This table collects change in volume per atom, maximum gap near the Fermi level and distance to the site's neighbours for 9 point defects in crystals that contain sulfur, all obtained from PBE+D3(BJ) calculations in VASP.

\begin{tabular}{lrrrrr}
\hline
crystal & crystal structure & defect & change in volume (\%) & max. gap near the Fermi level (eV) & mean distance to neighbours (Å) \\
\hline
Ga4Te2SeS & P3m1 & 6.25\% Sn & 1.4 & 0.2 & 2.7629 \\
ZrSnS4 & P3m1 & 4.17\% As & -0.6 & 0.2 & 2.6833 \\
W2Mo2Se3S5 & P3m1 & 11.1\% I & 0.8 & 0.4 & 2.7684 \\
WMoS4 & P-6m2 & Cl-doped, cell of 24 atoms & -0.4 & 0.6 & 2.5086 \\
SnS2 & CdI2 type & 11.1\% Ga, +1.6\% biaxial strain in the (0001) plane & -3.8 & 0.8 & 2.5201 \\
MoSeS & P-6m2 & As-doped, cell of 24 atoms & -0.5 & 0.5 & 2.5369 \\
MoS2 & P6\_3/mmc & 6.25\% As & -0.4 & 0.5 & 2.5257 \\
Mo2SeS3 & Pmm2 & Cl-doped, cell of 24 atoms & -1.1 & 0.6 & 2.4834 \\
Sn2SeS3 & P3m1 & 8.33\% Br, −1\% biaxial strain in the (0001) plane & 1.9 & 0.5 & 2.8542 \\
\hline
\end{tabular}

Sn2SeS3 with 8.33% Br has the largest change in volume per atom in the table, 1.9 %, and SnS2 with 11.1% Ga the smallest, -3.8 %. The distance to the site's neighbours and the change in volume per atom tend to rise together. Where the distance to the site's neighbours is larger, the change in volume per atom is mostly larger. One exception is ZrSnS4 with 4.17% As against Cl-doped WMoS4: ZrSnS4 with 4.17% As has the larger distance to the site's neighbours (2.6833 Å against 2.5086 Å), yet its change in volume per atom is smaller (-0.6 % against -0.4 %). For the 5 crystals that contain selenium, the mean change in volume per atom is 0.5 %, compared with -1.3 % for the others. SnS2 with 11.1% Ga and MoS2 with 6.25% As have nearly the same distance to the site's neighbours (2.5201 Å and 2.5257 Å) but clearly different changes in volume per atom (-3.8 % and -0.4 %).